The table lists change in volume per atom, distance to the site's neighbours and substitution energy for 14 nickel-doped crystals, calculated with PET-OMat-S in UPET.

| crystal | crystal structure | defect | change in volume (%) | mean distance to neighbours (Å) | substitution energy (eV) |
|---|---|---|---|---|---|
| Al5FeCu4 | P4/mmm | Ni-doped, cell of 40 atoms | 0.210 | 2.4863 | -0.32 |
| BaCu2As2 | I4/mmm | Ni-doped, cell of 25 atoms | -0.435 | 2.3793 | -0.29 |
| HfCo2 | cubic Laves | Ni-doped, cell of 24 atoms | 0.149 | 2.4390 | -0.11 |
| CaCo2As2 | I4/mmm | Ni-doped, cell of 25 atoms | 0.105 | 2.3561 | -0.07 |
| Co2B | I4/mcm | Ni-doped, cell of 24 atoms | 0.019 | 2.4634 | 0.07 |
| Ir3W | P6_3/mmc | Ni-doped, cell of 24 atoms | -0.836 | 2.7259 | 0.47 |
| CoP3 | Im-3 | Ni-doped, cell of 32 atoms | 0.367 | 2.2685 | 0.70 |
| In7Pd3 | Im-3m | Ni-doped, cell of 40 atoms | -0.916 | 2.7634 | 0.80 |
| Mo | bcc | Ni-doped, cell of 32 atoms | -0.830 | 2.7398 | 0.82 |
| LiFeAs | P4/nmm | Ni-doped, cell of 24 atoms | -2.887 | 2.6521 | 1.01 |
| LiZnP | half-Heusler | Ni-doped, cell of 48 atoms | -0.807 | 2.4250 | 1.82 |
| Al2Ga3As2P3 | Cm | Ni-doped, cell of 30 atoms | -1.368 | 2.2843 | 2.04 |
| TiSi | Pnma | Ni-doped, cell of 32 atoms | -0.922 | 2.5666 | 2.08 |
| Li6CoCl8 | Fm-3m | Ni-doped, cell of 30 atoms | -1.289 | 2.4771 | 3.51 |

At the top in substitution energy stands Ni-doped Li6CoCl8 with 3.51 eV, at the bottom Ni-doped Al5FeCu4 with -0.32 eV. Crystals with a larger change in volume per atom tend to have a lower substitution energy. Not every pair follows the rule. The change in volume per atom of Ni-doped CoP3 is larger than that of Ni-doped BaCu2As2, 0.367 % against -0.435 %, yet its substitution energy, 0.70 eV, is higher than that of Ni-doped BaCu2As2, -0.29 eV. Of the crystals listed, 3 contain lithium. Their mean substitution energy is 2.11 eV, that of the others 0.56 eV.

Each defect is neutral. Atoms removed or added are exchanged with the pure elements.